The following values are calculated, not measured: minimum direct gaps for 9 crystals that contain zinc, obtained with HSE03 in VASP. The crystal structures had been relaxed with PBE before these calculations. The mean atomic mass requires no calculation beyond the formula itself. These results say nothing about whether all the crystals can be made, and a number of them are purely hypothetical.

```json
[
  {"crystal": "MgZnSn2O6", "structure": "R3", "minimum direct gap (eV)": 3.424, "mean atomic mass (u)": 42},
  {"crystal": "Zn3Sn2PbP6", "structure": "P-4m2", "minimum direct gap (eV)": 0.689, "mean atomic mass (u)": 69},
  {"crystal": "MgZn3O4", "structure": "Pm-3m", "minimum direct gap (eV)": 3.602, "mean atomic mass (u)": 36},
  {"crystal": "ZnTeO4", "structure": "Pnma", "minimum direct gap (eV)": 2.481, "mean atomic mass (u)": 43},
  {"crystal": "MgZnSi2O6", "structure": "R3", "minimum direct gap (eV)": 6.098, "mean atomic mass (u)": 24},
  {"crystal": "Mg2Zn3Te4Se", "structure": "R3m", "minimum direct gap (eV)": 1.312, "mean atomic mass (u)": 83},
  {"crystal": "MgHf2ZnO6", "structure": "R3", "minimum direct gap (eV)": 5.854, "mean atomic mass (u)": 54},
  {"crystal": "MgZnGe2O6", "structure": "R3", "minimum direct gap (eV)": 4.385, "mean atomic mass (u)": 33},
  {"crystal": "ZnHgTeSe", "structure": "R3m", "minimum direct gap (eV)": 0.335, "mean atomic mass (u)": 118}
]
```

On the whole, the mean atomic mass runs against the minimum direct gap: where the minimum direct gap is larger, the mean atomic mass is usually lower. Compare MgHf2ZnO6 with MgZnSn2O6. The minimum direct gap is 5.854 eV for MgHf2ZnO6 and 3.424 eV for MgZnSn2O6, so it is larger for MgHf2ZnO6, yet the mean atomic mass of MgHf2ZnO6, 54 u, is higher than the 42 u of MgZnSn2O6. Going down the group in the series MgZnSi2O6 6.098 eV, MgZnGe2O6 4.385 eV, MgZnSn2O6 3.424 eV, the minimum direct gap decreases at every step.